Comparing degree of spin polarisation near the Fermi level and density of states near the Fermi level across crystals of space group P6_3/mmc

The table below lists the degree of spin polarisation near the Fermi level and density of states near the Fermi level of 13 crystals of space group P6_3/mmc, all calculated with r2SCAN in VASP. The structures we used were relaxed beforehand with a different method, PBEsol.

| crystal | degree of spin polarisation (%) | DOS within 0.2 eV of the Fermi level (states/eV per atom) |
|---|---|---|
| LaCrGe3 | 5 | 0.4 |
| GaCo3 | 68 | 1.1 |
| MnIr3 | 54 | 1.0 |
| Co | 64 | 0.7 |
| CsTiBr3 | 97 | 0.6 |
| EuCuSb | 99 | 1.2 |
| MnGaFe | 2 | 0.4 |
| Mn3Ga | 23 | 0.9 |
| MnSi | 17 | 0.5 |
| MnAlPt | 5 | 0.3 |
| Co3Ni | 56 | 0.5 |
| GaFe3 | 35 | 0.5 |
| BaMnS3 | 46 | 0.1 |

Looking at the density of states near the Fermi level, the two ends are EuCuSb (1.2 states/eV per atom) and BaMnS3 (0.1 states/eV per atom). Crystals with a higher density of states near the Fermi level mostly also have a higher degree of spin polarisation near the Fermi level. This does not hold for Mn3Ga and Co3Ni, though: the density of states near the Fermi level of Mn3Ga is higher (0.9 states/eV per atom compared with 0.5 states/eV per atom), yet its degree of spin polarisation near the Fermi level is lower than that of Co3Ni (23 % compared with 56 %).